**Table of change in volume per atom and distance to the site's neighbours for point defects in crystals that contain arsenic**

Calculations with LDA, performed in Quantum ESPRESSO, provide the change in volume per atom and distance to the site's neighbours of the 6 point defects in crystals that contain arsenic shown below.

```
crystal,crystal structure,defect,change in volume (%),mean distance to neighbours (Å)
Al2Ga2AsN3,Cm,25% Pb,5.16,2.35
GaIn5As3P3,P3m1,"Ge-doped, cell of 48 atoms",-0.47,2.43
InAs,zinc blende,"Ga-doped, cell of 32 atoms",-1.23,2.46
Ga2SbAs,P-4m2,"25% Sn, +2.4% biaxial strain in the (001) plane",0.00,2.58
AlIn3As3P,R3m,16.7% Mg,-0.62,2.58
AlGa2AsP2,P3m1,"Pb-doped, cell of 24 atoms",3.54,2.65
```

The change in volume per atom and the distance to the site's neighbours of these crystals show no evident connection. Among these crystals, Pb-doped AlGa2AsP2 shows the largest distance to the site's neighbours (2.65 Å), while Al2Ga2AsN3 with 25% Pb shows the smallest (2.35 Å).